Calculated gap between filled and empty levels and maximum atomic spin moment for 10 point defects in crystals that contain oxygen follow. Method: r2SCAN, program: the unnamed code. The crystal structures used here had been relaxed with PBEsol.

```
crystal     crystal structure                                          defect  gap between filled and empty levels (eV)  max. spin moment of an atom (μB)
HfSnO4                P-42_1m                    Sn vacancy, cell of 47 atoms                                      0.00                               0.5
Y2TaNbO8                   C2         far pair of N dopants, cell of 24 atoms                                      0.85                               0.6
La2Ti2O7               Cmc2_1                                         7.14% N                                      0.86                               0.6
SiO2                   rutile  6.25% N, +1% biaxial strain in the (001) plane                                      1.55                               0.6
Ti2AlCuO6                  R3                    Al vacancy, cell of 39 atoms                                      0.03                               0.6
Sr2CrClO4                Pbcm                      Te-doped, cell of 32 atoms                                      0.00                               0.7
CaCdBi4O12                 Pm      Bi vacancy (site 1 of 2), cell of 35 atoms                                      0.13                               0.7
ZrTiO4                   Pmma                       V-doped, cell of 48 atoms                                      0.35                               0.8
TiNiO3                    R-3                     O vacancy, cell of 39 atoms                                      0.00                               1.6
V2Mn2O7                  C2/m                       P-doped, cell of 33 atoms                                      0.20                               3.9
```

No clear link between maximum atomic spin moment and gap between filled and empty levels appears in these data.